### The shear modulus, bulk modulus and volume per atom of crystals that contain palladium

For 12 crystals that contain palladium, the shear modulus, bulk modulus and volume per atom were calculated with MACE-MPA-0 using MACE 0.3.16 and are given below.

| crystal | structure | shear modulus (GPa) | bulk modulus (GPa) | volume per atom (Å³) |
|---|---|---|---|---|
| Fe4Ni3PdB8 | Cm | 90 | 218.6 | 8.2 |
| FePd6Pt | P4/mmm | 67 | 175.6 | 15.1 |
| Co4NiPdPt2O8 | C2/m | 65 | 173.7 | 10.8 |
| PdPt5Si5Ge | Pm | 63 | 171.8 | 14.7 |
| NiAuPdPt | Cm | 46 | 166.2 | 15.2 |
| NiPd2PtSi4 | Pm | 65 | 155.5 | 14.2 |
| Mn3Ni4Pd | Cmmm | 49 | 142.5 | 12.6 |
| NiPd2Si6 | Immm | 24 | 142.0 | 15.4 |
| NiPdSi | P3m1 | 40 | 141.2 | 13.5 |
| PdS | rock salt | 27 | 112.9 | 16.2 |
| Sc2InPd | F-43m | 25 | 82.1 | 19.5 |
| SrGa2Pd2 | I4/mmm | 22 | 57.6 | 20.9 |

A higher shear modulus mostly goes with a higher bulk modulus. Compared with NiPd2Si6, PdS has a higher shear modulus, 27 GPa against 24 GPa, and nevertheless a lower bulk modulus, 112.9 GPa against 142.0 GPa.